### Crystals that contain iodine, calculated density and net spin moment per atom

The table below lists the density and net spin moment per atom of 13 crystals that contain iodine, calculated with rVV10 in the unnamed plane-wave code.

\begin{tabular}{lrr}
\hline
crystal & density (g/cm³) & net moment per atom (μB) \\
\hline
TiFeI6 (R3) & 5.2 & 0.50 \\
CoI2 (CdI2 type) & 5.7 & 0.95 \\
CoI2 (C2/m) & 6.1 & 0.15 \\
NiIClO8 (R3) & 3.7 & 0.18 \\
FeI2 (CdI2 type) & 5.4 & 1.33 \\
MnI2 (C2/m) & 5.1 & 0.00 \\
FeI2 (C2/m) & 5.5 & 0.00 \\
FeNiI4 (P2\_1/m) & 5.6 & 1.00 \\
Mn2PI (P3m1) & 4.6 & 0.01 \\
TiCrI6 (R3) & 5.1 & 0.50 \\
NiI2 (C2/m) & 5.8 & 0.00 \\
CrI3 (R-3) & 5.3 & 0.75 \\
CoPd5I2 (I4/mmm) & 8.4 & 0.47 \\
\hline
\end{tabular}

No clear trend linked the net spin moment per atom to the density in this set of crystals.